Band gaps for crystals that contain potassium

Calculations with PBE0@PBE in GPAW 26.7.0 gave the band gaps shown here. The table contains 6 crystals that contain potassium. The structures used here come from an earlier relaxation with PBE. The column with the mean atomic mass comes from the formula alone. The calculations cover crystals that may never have been made. Some of them exist only on paper.

```
crystal	structure	band gap (eV)	mean atomic mass (u)
KLiSnN2	P-4m2	2.00	38.6
KBiS2	R-3m	2.75	78.0
K2AgSbCl6	Fm-3m	2.98	52.1
K2GaAgF6	Fm-3m	5.01	37.0
KAgGeF6	F-43m	5.13	37.1
KClO4	Pnma	8.40	23.1
```

In most cases, the crystal with the higher mean atomic mass has the smaller band gap. Some pairs break this pattern. KBiS2 and KLiSnN2 form an exception. The mean atomic mass of KBiS2 is 78.0 u, against 38.6 u for KLiSnN2. The band gap of KBiS2 is 2.75 eV, which is larger than the 2.00 eV of KLiSnN2. The largest value of the band gap is 8.40 eV, for KClO4. The smallest is 2.00 eV, for KLiSnN2.